This table holds calculated minimum direct gaps for 10 crystals that contain mercury. The calculations were done in GPAW at the PBE level. Structural relaxation was done beforehand, with PBEsol. The mean atomic mass is given by the formula of each crystal and was not computed. Calculations of this kind do not show whether all of these crystals can be made, and some of them exist only on paper.

| crystal | structure | mean atomic mass (u) | minimum direct gap (eV) |
|---|---|---|---|
| Mg5HgTe5S | Cm | 82.68 | 1.59 |
| MgZnHg2Se4 | Pmm2 | 100.84 | 0.26 |
| Ga2HgS4 | I-4 | 66.90 | 1.78 |
| Zn5HgTe4Se2 | P3m1 | 99.65 | 0.42 |
| HgPbSeS | R3m | 129.71 | 0.86 |
| Mg3CdHgSe4S | Pm | 73.39 | 0.80 |
| MgHgTeSe | R3m | 107.87 | 0.38 |
| Cd3HgSe4 | Pm | 106.71 | 0.24 |
| BaHgF4 | R-3m | 68.99 | 2.64 |
| Cd3HgTe3S | Pmm2 | 119.08 | 0.19 |

The largest minimum direct gap in the table belongs to BaHgF4, at 2.64 eV. The smallest belongs to Cd3HgTe3S, at 0.19 eV. As a rule, the minimum direct gap is smaller where the mean atomic mass is higher, though the rule is not strict. Compare HgPbSeS with MgZnHg2Se4. The mean atomic mass of HgPbSeS is higher (129.71 u against 100.84 u), while its minimum direct gap is larger (0.86 eV against 0.26 eV), contrary to the tendency. The 6 crystals that contain selenium have a mean minimum direct gap of 0.49 eV. For the others, the mean is 1.55 eV.